Calculated bulk moduli for 20 crystals of two elements. Method LDA, program unnamed. Note on mean atomic mass: derived from the formula only.

```json
[
  {"crystal": "LiI (rock salt)", "bulk modulus (GPa)": 26, "mean atomic mass (u)": 66.92},
  {"crystal": "WIr (Pmma)", "bulk modulus (GPa)": 378, "mean atomic mass (u)": 188.03},
  {"crystal": "TaSe2 (P-3m1)", "bulk modulus (GPa)": 44, "mean atomic mass (u)": 112.96},
  {"crystal": "LaC2 (I4/mmm)", "bulk modulus (GPa)": 105, "mean atomic mass (u)": 54.31},
  {"crystal": "LaPt (Cmcm)", "bulk modulus (GPa)": 102, "mean atomic mass (u)": 167.00},
  {"crystal": "AuSb2 (Pa-3)", "bulk modulus (GPa)": 93, "mean atomic mass (u)": 146.83},
  {"crystal": "LaBr3 (P6_3/m)", "bulk modulus (GPa)": 35, "mean atomic mass (u)": 94.66},
  {"crystal": "NbIr (P4/mmm)", "bulk modulus (GPa)": 294, "mean atomic mass (u)": 142.56},
  {"crystal": "YB6 (CaB6 type)", "bulk modulus (GPa)": 186, "mean atomic mass (u)": 21.97},
  {"crystal": "YGe3 (Cmcm)", "bulk modulus (GPa)": 88, "mean atomic mass (u)": 76.70},
  {"crystal": "Bi4Te3 (R-3m)", "bulk modulus (GPa)": 45, "mean atomic mass (u)": 174.10},
  {"crystal": "Zr2Si (I4/mcm)", "bulk modulus (GPa)": 139, "mean atomic mass (u)": 70.18},
  {"crystal": "YIr (CsCl type)", "bulk modulus (GPa)": 155, "mean atomic mass (u)": 140.56},
  {"crystal": "Be2C (antifluorite)", "bulk modulus (GPa)": 217, "mean atomic mass (u)": 10.01},
  {"crystal": "TiAs (P6_3/mmc)", "bulk modulus (GPa)": 138, "mean atomic mass (u)": 61.39},
  {"crystal": "SiOs (Pm-3m)", "bulk modulus (GPa)": 323, "mean atomic mass (u)": 109.16},
  {"crystal": "SeS (Fm-3m)", "bulk modulus (GPa)": 94, "mean atomic mass (u)": 55.52},
  {"crystal": "TbN (rock salt)", "bulk modulus (GPa)": 181, "mean atomic mass (u)": 86.47},
  {"crystal": "MoN2 (P4/mbm)", "bulk modulus (GPa)": 393, "mean atomic mass (u)": 41.32},
  {"crystal": "TmPt2 (Fd-3m)", "bulk modulus (GPa)": 184, "mean atomic mass (u)": 186.36}
]
```

Range of bulk modulus: from 26 GPa for LiI to 393 GPa for MoN2. Checked bulk modulus against mean atomic mass: no clear connection in these data. Bulk modulus is almost the same for YB6 and TmPt2, 186 GPa and 184 GPa. Mean atomic mass differs clearly: 21.97 u and 186.36 u. Crystals that contain iridium: 3, mean bulk modulus 276 GPa. All others: mean 141 GPa.